# Minimum direct gap and mean nearest-neighbour distance for a set of crystals that contain indium

We calculated the minimum direct gap and mean nearest-neighbour distance of 7 crystals that contain indium. The method was PBE, and the program was SIESTA. The results fill the table below. The mean atomic mass is simply worked out from the chemical formula, not from the calculations.

```
crystal     structure  minimum direct gap (eV)  mean nearest-neighbour distance (Å)  mean atomic mass (u)
ScAlGaInO6         R3                    2.930                               1.9809                    35
Al2GaInN4       P-42m                    1.851                               1.9657                    37
Lu2InN3        I4/mmm                    0.571                               2.3692                    84
Sc3GaInN5        I4mm                    0.511                               2.1927                    39
CsInSO           Pmm2                    0.407                               2.4308                    74
Al3In2Sb5         R3m                    0.353                               2.7370                    92
Y2Sc2InN5        I4mm                    0.331                               2.2924                    45
```

The mean nearest-neighbour distance ranges from 1.9657 Å for Al2GaInN4 up to 2.7370 Å for Al3In2Sb5. There is a clear trend. A higher mean atomic mass tends to come with a larger mean nearest-neighbour distance. A few crystals may break it. Not every crystal fits. Al2GaInN4 has a higher mean atomic mass than ScAlGaInO6, 37 u against 35 u. Yet its mean nearest-neighbour distance is smaller, 1.9657 Å against 1.9809 Å.